A table of maximum atomic spin moment and maximum gap near the Fermi level for point defects in crystals that contain selenium

We calculated the maximum atomic spin moment and maximum gap near the Fermi level of 6 point defects in crystals that contain selenium with r2SCAN+rVV10, using the unnamed plane-wave code, and list them in the table. All structures had been relaxed with r2SCAN before the properties were calculated with a different method.

```
crystal    crystal structure                                       defect  max. spin moment of an atom (μB)  max. gap near the Fermi level (eV)
Mg2Cd3Se5              I-4m2                   Bi-doped, cell of 50 atoms                               0.3                               0.935
ZnSe             zinc blende  middle pair of Fe dopants, cell of 54 atoms                               3.4                               0.631
Na3SbSeS3                R3m                   Mo-doped, cell of 32 atoms                               0.6                               1.387
GaInSe2                    –            Zn-doped, sheet, cell of 32 atoms                               0.1                               1.612
MgSe                wurtzite                   Si-doped, cell of 72 atoms                               0.8                               1.079
Ga2Se3                    Cc                   Hg-doped, cell of 50 atoms                               0.3                               1.369
```

Crystals with a larger maximum gap near the Fermi level tend to have a smaller maximum atomic spin moment. One exception is Mo-doped Na3SbSeS3, which has a larger maximum gap near the Fermi level than Bi-doped Mg2Cd3Se5 (1.387 eV against 0.935 eV) but a larger maximum atomic spin moment (0.6 μB against 0.3 μB).